Calculated distance to the site's neighbours and change in volume per atom for point defects in crystals that contain silicon

This section reports calculated distance to the site's neighbours and change in volume per atom for 9 point defects in crystals that contain silicon. All values come from PBEsol calculations carried out in the unnamed code.

```
crystal,crystal structure,defect,mean distance to neighbours (Å),change in volume (%)
Pd2Si,P-62m,"Au-doped, cell of 27 atoms",2.51,0.77
SiC,R3m,14.3% In,2.17,6.73
SiGe,zinc blende,"Zn-doped, cell of 54 atoms",2.40,0.14
NiPt3Si4,P2_1/m,12.5% Cu,2.55,-0.92
Pt2SiGe,Pm,"Au-doped, cell of 32 atoms",2.73,0.80
Ag2SiTe3,Cmc2_1,"Au-doped, cell of 36 atoms",2.71,-0.20
Si6Ge3Sn,Imm2,"P-doped, cell of 30 atoms",2.36,-0.71
CoNiSi2,Pmc2_1,"Ga-doped, cell of 32 atoms",2.47,0.57
Si5Ge6Sn,C2,"Ga-doped, cell of 48 atoms",2.43,-0.93
```

Of the crystals listed, SiC with 14.3% In has the largest change in volume per atom, at 6.73 %, and Ga-doped Si5Ge6Sn the smallest change in volume per atom, at -0.93 %. Within this set, knowing the distance to the site's neighbours of a crystal says little about its change in volume per atom.